### Crystals of space group R3m compared by elastic constant C11, elastic constant C33, elastic constant C44 and bulk modulus

For 8 crystals of space group R3m, we calculated the elastic constant C11, elastic constant C33, elastic constant C44 and bulk modulus with PET-OMAD-S+D3(BJ), using UPET, and collect the results here.

```
crystal      C11 (GPa)  C33 (GPa)  C44 (GPa)  bulk modulus (GPa)
BiSb3Te2Se4       77.0         63         37               48.50
Mg5TeS4           79.4         84         13               53.68
Zn4CdS5          115.2        144         24               77.01
Al4InP5          142.6        156         34               83.39
Al5AsP4          148.0        157         36               84.13
Ga6InN7          316.4        364         74              176.87
AlInO3           303.2        325        107              198.59
Si4GeC5          461.6        520        143              212.72
```

Looking across the table, elastic constant C44 and bulk modulus mostly move together, a higher elastic constant C44 usually meaning a higher bulk modulus. Compare BiSb3Te2Se4 and Zn4CdS5: BiSb3Te2Se4 has the higher elastic constant C44, 37 GPa against 24 GPa, yet its bulk modulus of 48.50 GPa is lower than the 77.01 GPa found for Zn4CdS5.